For 12 crystals of space group R-3m, we calculated the Fermi velocity and density of states near the Fermi level with PBEsol in VASP, and the results are collected below. The mean atomic mass was worked out from the formula of each crystal, not from the calculations.

```json
[
  {"crystal": "NdTlTe2", "mean atomic mass (u)": 150.95, "mean Fermi velocity (×10⁵ m/s)": 0.846, "DOS within 0.2 eV of the Fermi level (states/eV per atom)": 1.5},
  {"crystal": "TaVTe2", "mean atomic mass (u)": 121.77, "mean Fermi velocity (×10⁵ m/s)": 3.078, "DOS within 0.2 eV of the Fermi level (states/eV per atom)": 1.2},
  {"crystal": "MgAu", "mean atomic mass (u)": 110.64, "mean Fermi velocity (×10⁵ m/s)": 10.490, "DOS within 0.2 eV of the Fermi level (states/eV per atom)": 0.3},
  {"crystal": "Co2PtRh", "mean atomic mass (u)": 103.96, "mean Fermi velocity (×10⁵ m/s)": 3.311, "DOS within 0.2 eV of the Fermi level (states/eV per atom)": 1.3},
  {"crystal": "Zn3Au", "mean atomic mass (u)": 98.28, "mean Fermi velocity (×10⁵ m/s)": 10.155, "DOS within 0.2 eV of the Fermi level (states/eV per atom)": 0.3},
  {"crystal": "NbWSi2", "mean atomic mass (u)": 83.23, "mean Fermi velocity (×10⁵ m/s)": 4.795, "DOS within 0.2 eV of the Fermi level (states/eV per atom)": 0.7},
  {"crystal": "TaInO2", "mean atomic mass (u)": 81.94, "mean Fermi velocity (×10⁵ m/s)": 6.124, "DOS within 0.2 eV of the Fermi level (states/eV per atom)": 0.4},
  {"crystal": "AlMo3", "mean atomic mass (u)": 78.71, "mean Fermi velocity (×10⁵ m/s)": 4.287, "DOS within 0.2 eV of the Fermi level (states/eV per atom)": 0.8},
  {"crystal": "CaCd", "mean atomic mass (u)": 76.24, "mean Fermi velocity (×10⁵ m/s)": 5.160, "DOS within 0.2 eV of the Fermi level (states/eV per atom)": 0.9},
  {"crystal": "NbWC2", "mean atomic mass (u)": 75.19, "mean Fermi velocity (×10⁵ m/s)": 7.075, "DOS within 0.2 eV of the Fermi level (states/eV per atom)": 0.4},
  {"crystal": "VGaSe2", "mean atomic mass (u)": 69.65, "mean Fermi velocity (×10⁵ m/s)": 4.408, "DOS within 0.2 eV of the Fermi level (states/eV per atom)": 0.5},
  {"crystal": "MnFe", "mean atomic mass (u)": 55.39, "mean Fermi velocity (×10⁵ m/s)": 3.167, "DOS within 0.2 eV of the Fermi level (states/eV per atom)": 1.6}
]
```

MgAu has the highest Fermi velocity in the table, at 10.490 ×10⁵ m/s, while NdTlTe2 has the lowest Fermi velocity, at 0.846 ×10⁵ m/s. On the whole, crystals with a higher Fermi velocity have a lower density of states near the Fermi level, though the trend is not strict. This does not hold for CaCd and VGaSe2. The Fermi velocity of CaCd is higher (5.160 ×10⁵ m/s against 4.408 ×10⁵ m/s), but its density of states near the Fermi level of 0.9 states/eV per atom is higher than the 0.5 states/eV per atom of VGaSe2.